# Calculated net spin moment per atom and formation energy for crystals that contain vanadium

I calculated the net spin moment per atom and formation energy of 8 crystals that contain vanadium with PBE+U, using VASP 6.6.1, and the table lists the results.

```
crystal,structure,net moment per atom (μB),formation energy (eV/atom)
VMn3Ag2O8,P31c,0.857,-1.643
VMn3Hg2O8,P-1,1.000,-1.706
VMoSb2O8,Pc,0.250,-1.913
VZn2BiO6,P-1,0.000,-1.988
CsVRe2O8,P-3m1,0.167,-2.194
VTl5F8,R-3m,0.143,-2.354
CaVGeO5,C2/c,0.125,-2.680
CsVTl2F6,R-3,0.000,-2.751
```

A larger net spin moment per atom mostly goes with a higher formation energy in this table. VTl5F8 has a larger net spin moment per atom than VZn2BiO6 (0.143 μB against 0.000 μB), yet its formation energy is lower: -2.354 eV/atom against -1.988 eV/atom.